**The transverse speed of sound and elastic constant C44 of crystals that contain antimony**

UPET was used to compute the transverse speed of sound and elastic constant C44 of 14 crystals that contain antimony with PET-OMAD-S. The table collects the results. One column needs no calculation. The mean atomic mass comes straight from the formula.

| crystal | structure | mean atomic mass (u) | transverse speed of sound (km/s) | C44 (GPa) |
|---|---|---|---|---|
| ZrIrSb | half-Heusler | 135 | 2.345 | 67 |
| AuSbTeSe | R3m | 131 | 1.579 | 29 |
| MgHfSb2 | R-3m | 112 | 1.661 | 30 |
| Ga7Sb6As | R3m | 92 | 2.210 | 24 |
| InBSb2 | R3m | 92 | 1.925 | 25 |
| TiCoSb | half-Heusler | 76 | 3.053 | 64 |
| Al2GaSb2As | P3m1 | 74 | 2.535 | 26 |
| AlIn2SbP2 | I-4m2 | 73 | 2.166 | 23 |
| Ga7Sb3AsP3 | R3 | 73 | 2.656 | 32 |
| V3Sb | Pm-3n | 69 | 3.275 | 73 |
| Mg2Sb | I4/mmm | 57 | 2.037 | 9 |
| K2TaSbO6 | Fm-3m | 48 | 4.277 | 94 |
| CaMg2SbN | P4/mmm | 45 | 3.773 | 54 |
| Li7SbO6 | R3 | 19 | 4.201 | 69 |

The transverse speed of sound ranges from 1.579 km/s for AuSbTeSe up to 4.277 km/s for K2TaSbO6. The transverse speed of sound and the elastic constant C44 tend to rise together. Where the transverse speed of sound is higher, the elastic constant C44 is usually higher too. Not every crystal fits. Ga7Sb6As has a higher transverse speed of sound than MgHfSb2, 2.210 km/s against 1.661 km/s. Yet its elastic constant C44 is lower, 24 GPa against 30 GPa.